### Calculated maximum atomic spin moments of crystals of three elements

For 12 crystals of three elements, the table gives the maximum atomic spin moments as PBE calculations in SIESTA 5.4.2 yield them. Before these calculations, the crystal structures had been relaxed with PBEsol. We derive the mean atomic mass from the formula rather than from the calculations.

| crystal | mean atomic mass (u) | max. spin moment of an atom (μB) |
|---|---|---|
| AlCoRh (P3m1) | 63 | 1.05 |
| CoNi3Rh (Imm2) | 68 | 1.81 |
| FeCoNi (P3m1) | 58 | 2.45 |
| Mn3CuO4 (R-3m) | 37 | 4.23 |
| LaNi4Cu (P-6m2) | 73 | 0.17 |
| Mn3TeSe2 (P3m1) | 75 | 4.21 |
| Fe6CoPd5 (P4/mmm) | 77 | 2.97 |
| FeCuPt2 (Pmmm) | 127 | 3.17 |
| VFeO4 (Cmmm) | 28 | 1.45 |
| FeCoB (Ima2) | 42 | 2.05 |
| Cs2RuCl6 (Fm-3m) | 64 | 1.34 |
| Co3RuSi4 (R3) | 49 | 0.20 |

Of all entries, Mn3CuO4 shows the largest maximum atomic spin moment (4.23 μB), while LaNi4Cu shows the smallest (0.17 μB). In this set, the mean atomic mass does not follow the maximum atomic spin moment in any recognizable way.